## Table of band gap and mean nearest-neighbour distance for sheets that contain oxygen

This table lists band gap and mean nearest-neighbour distance for 6 sheets that contain oxygen. All values were calculated with PBE in SIESTA 5.4.2.

```
crystal  band gap (eV)  mean nearest-neighbour distance (Å)
CuSnO2             0.0                                 2.05
FeNiO4             0.0                                 1.88
NiSn3O4            0.3                                 2.03
CrClO              0.6                                 2.10
GeO                2.1                                 2.13
ZnSn5O6            2.7                                 2.18
```

Where the mean nearest-neighbour distance is larger, the band gap is usually larger too. CuSnO2 and NiSn3O4 run against this tendency. The mean nearest-neighbour distance of CuSnO2 is larger, at 2.05 Å against 2.03 Å. Yet its band gap is smaller, at 0.0 eV against 0.3 eV.